This table gives calculated electronic permittivity and band gap of 6 crystals that contain gallium. The calculations were done with r2SCAN+D4 in the unnamed plane-wave code. Before these calculations, the structures were relaxed with r2SCAN.

| crystal | structure | electronic relative permittivity | band gap (eV) |
|---|---|---|---|
| Ga2O3 | R-3c | 4.01 | 3.556 |
| AlGaCdSe4 | I-4 | 5.97 | 2.391 |
| Ga2S3 | Cc | 5.46 | 2.327 |
| AlGaAg2S4 | I-4 | 5.71 | 2.043 |
| AlGaCu2S4 | I-4 | 6.65 | 1.708 |
| Ga2Te5 | I4/m | 12.08 | 1.301 |

At 12.08, the electronic permittivity of Ga2Te5 is the highest in the table. At 4.01, that of Ga2O3 is the lowest. A higher electronic permittivity tends to come with a smaller band gap. AlGaCdSe4 and Ga2S3 go against this. AlGaCdSe4 has the higher electronic permittivity (5.97 against 5.46), yet its band gap, 2.391 eV, is larger than that of Ga2S3, 2.327 eV.